**Crystals of space group P2/m: calculated densities of states near the Fermi level**

Calculations with GPAW 26.7.0 at the LDA level yielded the densities of states near the Fermi level reported below for 15 crystals of space group P2/m. All calculations were carried out on structures that had been relaxed beforehand using PBE. The mean atomic mass given in the table follows from the composition alone and does not depend on the calculations.

```
crystal     mean atomic mass (u)  DOS within 0.2 eV of the Fermi level (states/eV per atom)
IrMoTe2Se2                   117                                                        0.6
FeCoNi                        58                                                        0.9
BaCaCd4Sb4                   111                                                        0.0
OsMoTe2Se2                   117                                                        0.5
Fe2CoPt                       91                                                        1.1
TaWMo2                       139                                                        0.4
Co5Ru                         66                                                        1.6
Zn3Pt4Sn3                    133                                                        0.3
Zn3Pt4Ge3                    119                                                        0.3
Co3CuTe4                      94                                                        0.8
BaSrCd4Sb4                   116                                                        0.0
RuMoTe2Se2                   102                                                        0.5
TaNbMo2                      116                                                        0.7
Ti3Al2Ga                      45                                                        0.9
Co3PtTe4                     110                                                        0.9
```

Across the table, the mean atomic mass generally runs opposite to the density of states near the Fermi level: where the density of states near the Fermi level is higher, the mean atomic mass is usually lower. For IrMoTe2Se2 and BaCaCd4Sb4 the tendency does not hold. With 0.6 states/eV per atom, the density of states near the Fermi level of IrMoTe2Se2 is higher than the 0.0 states/eV per atom of BaCaCd4Sb4, yet its mean atomic mass, 117 u, is higher than 111 u. Another case of this kind is TaWMo2, whose density of states near the Fermi level of 0.4 states/eV per atom exceeds the 0.0 states/eV per atom of BaSrCd4Sb4, yet whose mean atomic mass of 139 u is higher than the corresponding 116 u. A mean density of states near the Fermi level of 1.1 states/eV per atom is found for the 5 crystals that contain cobalt, against 0.4 states/eV per atom for the remaining crystals.